## Values of gap between filled and empty levels and maximum atomic spin moment across phosphorus-doped crystals that contain sulfur

We report the calculated gap between filled and empty levels and maximum atomic spin moment of 14 phosphorus-doped crystals that contain sulfur. All values come from PBEsol runs in the unnamed code.

| crystal | crystal structure | defect | gap between filled and empty levels (eV) | max. spin moment of an atom (μB) |
|---|---|---|---|---|
| CdSO4 | Pmn2_1 | P-doped, cell of 24 atoms | 0.990 | 0.33 |
| Ga2CdS4 | I-4 | P-doped, cell of 35 atoms | 0.630 | 0.34 |
| K2SeS2 | Cmc2_1 | P-doped, cell of 30 atoms | 0.482 | 0.19 |
| ZnGa2S4 | P-42m | P-doped, cell of 28 atoms | 0.375 | 0.40 |
| CsCrS2 | R-3m | P-doped, cell of 28 atoms | 0.269 | 2.71 |
| MoSeS | – | P-doped, sheet, cell of 36 atoms | 0.207 | 0.20 |
| MgBe4Se4S | Imm2 | P-doped, cell of 50 atoms | 0.195 | 0.22 |
| LaGaS2O | Pbcm | P-doped, cell of 40 atoms | 0.191 | 0.26 |
| KAuS | Cmcm | P-doped, cell of 24 atoms | 0.175 | 0.25 |
| In6TeSe3S2 | – | P-doped, sheet, cell of 36 atoms | 0.158 | 0.24 |
| PtSn3SeS7 | R3m | P-doped, cell of 48 atoms | 0.083 | 0.30 |
| RbLaS2 | R-3m | P-doped, cell of 28 atoms | 0.019 | 0.48 |
| SrS | rock salt | P-doped, cell of 54 atoms | 0.000 | 0.49 |
| MgS | P6_3mc | P-doped, cell of 48 atoms | 0.000 | 0.36 |

Knowing the maximum atomic spin moment of a crystal in this table says little about its gap between filled and empty levels.